Using the unnamed code with PBE, we computed the static permittivity, bulk modulus, refractive index and Debye temperature of 7 crystals that contain barium. The table summarizes the results.

| crystal | static relative permittivity | bulk modulus (GPa) | long-wavelength refractive index | elastic Debye temperature (K) |
|---|---|---|---|---|
| BaF2 (fluorite) | 9.12 | 53.96 | 1.530 | 272.92 |
| BaClF (P4/nmm) | 10.13 | 40.87 | 1.708 | 232.92 |
| BaTe (rock salt) | 13.12 | 28.63 | 2.429 | 170.46 |
| BaSe (rock salt) | 14.23 | 35.96 | 2.287 | 207.39 |
| BaS (rock salt) | 15.28 | 41.79 | 2.178 | 247.08 |
| BaCa3Cl4F4 (I4mm) | 19.53 | 41.24 | 1.728 | 258.48 |
| BaCaNCl (R3m) | 20.11 | 46.51 | 2.263 | 277.03 |

In this set, the Debye temperature is highest for BaCaNCl (277.03 K) and lowest for BaTe (170.46 K). Looking across the table, bulk modulus and Debye temperature mostly move together, a higher bulk modulus usually meaning a higher Debye temperature. Compare BaF2 and BaCaNCl: BaF2 has the higher bulk modulus, 53.96 GPa against 46.51 GPa, yet its Debye temperature of 272.92 K is lower than the 277.03 K found for BaCaNCl. In the series BaS 247.08 K, BaSe 207.39 K, BaTe 170.46 K, each step down the group brings a drop in Debye temperature.